**On the volume per atom and minimum direct gap of crystals of space group P-3m1**

Calculations with optB86b-vdW in VASP yield the volume per atom and minimum direct gap for 16 crystals of space group P-3m1. These values make up the table. The mean atomic mass is not a result of the calculations. It follows directly from the formula.

| crystal | volume per atom (Å³) | mean atomic mass (u) | minimum direct gap (eV) |
|---|---|---|---|
| Sb2Te3 | 33.395 | 125.26 | 0.17 |
| Ge2Sb2Te5 | 30.117 | 114.09 | 0.28 |
| Pb3Se2S | 28.243 | 135.27 | 0.36 |
| Li2InRhO4 | 12.700 | 36.95 | 0.43 |
| TiSnS4 | 21.035 | 49.14 | 0.56 |
| Mo2TeSe3 | 21.627 | 92.74 | 0.78 |
| Sc2Ge2Te5 | 28.542 | 97.02 | 0.78 |
| WMoTe4 | 25.355 | 131.70 | 0.93 |
| Mg3Sb2 | 26.182 | 63.29 | 1.14 |
| Li2AlRhO4 | 10.828 | 25.97 | 1.33 |
| WMoS4 | 17.928 | 68.01 | 1.50 |
| WSeS | 19.312 | 98.29 | 1.68 |
| Sc2InN3 | 11.823 | 41.13 | 2.11 |
| SiC2 | 9.213 | 17.37 | 2.23 |
| Ba3MgNb2O9 | 13.657 | 51.07 | 3.05 |
| BeS | 15.729 | 20.54 | 4.74 |

Among these crystals, Sb2Te3 reaches the largest volume per atom. The crystal with the smallest volume per atom is SiC2. The mean atomic mass broadly follows the volume per atom. Compare Mg3Sb2 with WSeS. The volume per atom is 26.182 Å³ for Mg3Sb2 and 19.312 Å³ for WSeS. The mean atomic mass, however, is 63.29 u for Mg3Sb2 and 98.29 u for WSeS, so it is lower for Mg3Sb2. Of the crystals in the table, 3 contain antimony. Their volume per atom averages 29.898 Å³, against 18.153 Å³ for the others.